For 9 crystals that contain antimony, I calculated the formation energy, shear modulus and minimum optical phonon frequency with PET-OMAD-S as implemented in UPET 0.3.1. The results are collected in the following table.

\begin{tabular}{lrrrr}
\hline
crystal & structure & formation energy (eV/atom) & shear modulus (GPa) & min. optical phonon at Γ (cm⁻¹) \\
\hline
Hf3Sb2S3 & P-62m & -1.0252 & 43.29 & 83.58 \\
B5SbAsP3 & R3m & -0.1082 & 104.64 & 82.17 \\
Cu6SnSb & Pmm2 & 0.0230 & 33.78 & 80.15 \\
ReSb4 & P-1 & 0.1834 & 36.06 & 47.71 \\
NaTlSb2Te4 & C2/m & -0.3168 & 17.08 & 45.32 \\
ScSbTe2S & Cm & -0.7704 & 16.10 & 44.51 \\
Y2GaSn2Sb & Amm2 & -0.6335 & 23.54 & 43.97 \\
Al5Sb4As & R3m & -0.1594 & 29.56 & 38.54 \\
Ga3In3Sb5As & Cm & -0.1140 & 22.74 & 33.20 \\
\hline
\end{tabular}

Looking at the shear moduli and minimum optical phonon frequencies together, a higher shear modulus is mostly accompanied by a higher minimum optical phonon frequency. For Al5Sb4As and NaTlSb2Te4, the trend is reversed: Al5Sb4As has the higher shear modulus of the two (29.56 GPa and 17.08 GPa), but the minimum optical phonon frequency of Al5Sb4As (38.54 cm⁻¹) is lower than that of NaTlSb2Te4 (45.32 cm⁻¹). Likewise, Ga3In3Sb5As does not follow the trend when compared with ScSbTe2S. With a shear modulus of 22.74 GPa, Ga3In3Sb5As exceeds the 16.10 GPa of ScSbTe2S, while its minimum optical phonon frequency (33.20 cm⁻¹) is lower than the 44.51 cm⁻¹ found for ScSbTe2S.